For each of the 10 crystals with the fcc structure below, the density and lattice parameter a were calculated with PBE+D3(BJ), using VASP.

| crystal | density (g/cm³) | a (Å) |
|---|---|---|
| B | 3.1 | 2.8398 |
| Ni | 9.3 | 3.4767 |
| Si | 3.4 | 3.7931 |
| Ag | 10.6 | 4.0711 |
| Au | 19.0 | 4.1004 |
| Nb | 8.6 | 4.1568 |
| Li | 0.6 | 4.1596 |
| In | 7.3 | 4.7035 |
| Sb | 7.8 | 4.7042 |
| Y | 4.8 | 4.9875 |

The largest lattice parameter a here belongs to Y (4.9875 Å), and the smallest to B (2.8398 Å). Knowing the lattice parameter a of a crystal in this set gives little indication of its density. A similar lattice parameter a does not guarantee a similar density: Au and Nb have a lattice parameter a of 4.1004 Å and 4.1568 Å, but a density of 19.0 g/cm³ and 8.6 g/cm³.